# Computed band gap and ionisation energy of films that contain yttrium

Below are the band gap and ionisation energy of 9 films that contain yttrium. Every value was computed with r2SCAN+D3(BJ)-ATM using the unnamed plane-wave code.

```json
[
  {"crystal": "YNbO4(010)", "crystal structure": "C2/c", "film": "10.9 Å", "band gap (eV)": 3.946, "ionisation energy (eV)": 7.404},
  {"crystal": "Y2O3(11-20)", "crystal structure": "P-3m1", "film": "11.0 Å", "band gap (eV)": 3.260, "ionisation energy (eV)": 4.435},
  {"crystal": "YSc4GaN6(110)", "crystal structure": "–", "film": "9 Å, Ga at the surface", "band gap (eV)": 0.782, "ionisation energy (eV)": 4.402},
  {"crystal": "YSc4InN6(110)", "crystal structure": "–", "film": "9 Å, In at the surface", "band gap (eV)": 0.872, "ionisation energy (eV)": 4.239},
  {"crystal": "LaYO3(11-20)", "crystal structure": "P-3m1", "film": "7.5 Å", "band gap (eV)": 3.178, "ionisation energy (eV)": 4.236},
  {"crystal": "YSc4AlN6(110)", "crystal structure": "–", "film": "9 Å, Al at the surface", "band gap (eV)": 0.677, "ionisation energy (eV)": 4.097},
  {"crystal": "YScInN3(010)", "crystal structure": "Imm2", "film": "4.7 Å", "band gap (eV)": 1.779, "ionisation energy (eV)": 3.875},
  {"crystal": "Y2ScInN4(010)", "crystal structure": "C2/m", "film": "8.4 Å", "band gap (eV)": 0.635, "ionisation energy (eV)": 3.493},
  {"crystal": "YSc2N3(001)", "crystal structure": "Cmcm", "film": "11.7 Å", "band gap (eV)": 0.502, "ionisation energy (eV)": 3.384}
]
```

On the whole, crystals with a higher ionisation energy also have a larger band gap, though the trend is not strict. This does not hold for YSc4GaN6(110) and LaYO3(11-20). The ionisation energy of YSc4GaN6(110) is higher (4.402 eV against 4.236 eV), but its band gap of 0.782 eV is smaller than the 3.178 eV of LaYO3(11-20). The 3 crystals that contain oxygen have a mean band gap of 3.461 eV, compared with 0.875 eV for the rest. The band gap ranges from 0.502 eV for YSc2N3(001) up to 3.946 eV for YNbO4(010).